**Results for crystals of space group R3m that contain oxygen: mean nearest-neighbour distance and density**

The table below lists the mean nearest-neighbour distance and density of 13 crystals of space group R3m that contain oxygen, calculated with PET-OMAD-S in UPET 0.3.1. The mean atomic mass is obtained from the formula of each compound and is therefore not an outcome of the calculations.

| crystal | mean nearest-neighbour distance (Å) | mean atomic mass (u) | density (g/cm³) |
|---|---|---|---|
| Zn3AlInO6 | 1.95 | 39.45 | 5.71 |
| ZnO | 1.97 | 40.69 | 5.72 |
| YAgSeO | 2.44 | 72.94 | 6.73 |
| BaSr2TiCrO8 | 1.89 | 41.57 | 4.64 |
| ScAlMgO4 | 1.93 | 22.89 | 3.53 |
| SrTiO3 | 2.06 | 36.70 | 5.17 |
| MgScGaO4 | 1.97 | 29.00 | 4.28 |
| KNbO3 | 2.07 | 36.00 | 4.65 |
| Zn3GaInO6 | 1.97 | 43.33 | 6.11 |
| GaInO2 | 1.97 | 54.14 | 5.38 |
| NaNbO3 | 2.02 | 32.78 | 4.38 |
| AlInCdO4 | 2.00 | 45.46 | 6.16 |
| MgAlGaO4 | 1.93 | 26.43 | 4.24 |

The density ranges from 3.53 g/cm³ for ScAlMgO4 to 6.73 g/cm³ for YAgSeO. The data suggest that mean atomic mass and density are linked, in the sense that a higher density is mostly found together with a higher mean atomic mass. A counterexample is provided by BaSr2TiCrO8 and Zn3AlInO6. The former has the higher mean atomic mass, 41.57 u as opposed to 39.45 u, but the lower density, 4.64 g/cm³ as opposed to 5.71 g/cm³. Since density is mean atomic mass over volume per atom, heavier atoms can be outweighed by a larger volume per atom. This is the case for BaSr2TiCrO8, whose volume per atom of 14.869 Å³ exceeds the 11.464 Å³ of Zn3AlInO6, making BaSr2TiCrO8 the less dense of the two. A comparison of group means shows that the 3 crystals that contain magnesium average 4.02 g/cm³ in density, and the others 5.46 g/cm³. These calculations do not establish that each of the crystals can be prepared, and some have so far been described only on paper.